Crystals of space group Cmc2_1: volume per atom, density and minimum direct gap

The table below lists volume per atom, density and minimum direct gap for 9 crystals of space group Cmc2_1, all calculated with HSE06 in VASP.

```
crystal   volume per atom (Å³)  density (g/cm³)  minimum direct gap (eV)
Ag2GeS3                   22.6              4.7                     1.94
Si3GeC2                   13.1              3.8                     2.15
K2S3                      28.0              2.1                     2.56
BaSnPbO4                  16.2              7.7                     4.43
BaCaSnO4                  15.1              5.7                     4.50
BaSrSnO4                  15.6              6.2                     4.53
LaTaO4                    13.7              7.8                     5.10
Mg2PN3                    10.7              3.1                     5.84
Si2N2O                    11.9              2.8                     6.62
```

The largest volume per atom in the table belongs to K2S3 at 28.0 Å³, and the smallest to Mg2PN3 at 10.7 Å³. In general, a larger minimum direct gap goes with a smaller volume per atom in this table. An exception shows up with BaSrSnO4, whose minimum direct gap of 4.53 eV is larger than that of Si3GeC2 (2.15 eV). Its volume per atom, 15.6 Å³, is nonetheless larger than the 13.1 Å³ of Si3GeC2.